The band gaps were calculated for 13 crystals that contain tin. The method is HSE06. The program is VASP. Before these calculations, the structures were relaxed with PBEsol. Mean atomic mass is fixed by the formula. It is not an output of the calculations.

```
crystal,structure,mean atomic mass (u),band gap (eV)
Ge2SnTe3,P3m1,107.8,0.57
SnPbC2,P3m1,87.5,0.46
Cd2Cu3AgSn2Se8,C2,87.0,0.61
Hf2Sn2SeS7,P1,74.8,0.67
Cd2GeSnP4,P1,67.5,0.26
Ti2SnPb3O9,Cmm2,65.3,3.42
Sn4SeS7,R3m,64.9,1.72
Hf2SiSnO8,I-4m2,52.6,5.35
Sr2RuSnO6,P4/mbm,49.1,0.00
SiGe2SnO8,P2,35.0,4.10
Mg2SiSnN4,Ama2,31.4,2.13
Si2GeSnO8,C2,31.3,5.30
Li8SnO6,R-3,18.0,5.84
```

The band gap is largest for Li8SnO6 (5.84 eV) and smallest for Sr2RuSnO6 (0.00 eV). The mean atomic mass and the band gap tend to move in opposite directions. A higher mean atomic mass mostly goes with a smaller band gap. Hf2Sn2SeS7 is an exception. Its mean atomic mass is higher than that of Sr2RuSnO6 (74.8 u against 49.1 u). But its band gap is larger: 0.67 eV against 0.00 eV. Hf2SiSnO8 and Mg2SiSnN4 are another exception. Hf2SiSnO8 has the higher mean atomic mass (52.6 u against 31.4 u), but its band gap is larger: 5.35 eV against 2.13 eV. Among the crystals, 6 contain oxygen. On average, their band gap is 4.00 eV. The remaining crystals average 0.92 eV. The mean atomic mass of Mg2SiSnN4 is 31.4 u, that of Si2GeSnO8 is 31.3 u. These are almost equal. The band gap, however, is 2.13 eV for Mg2SiSnN4 and 5.30 eV for Si2GeSnO8.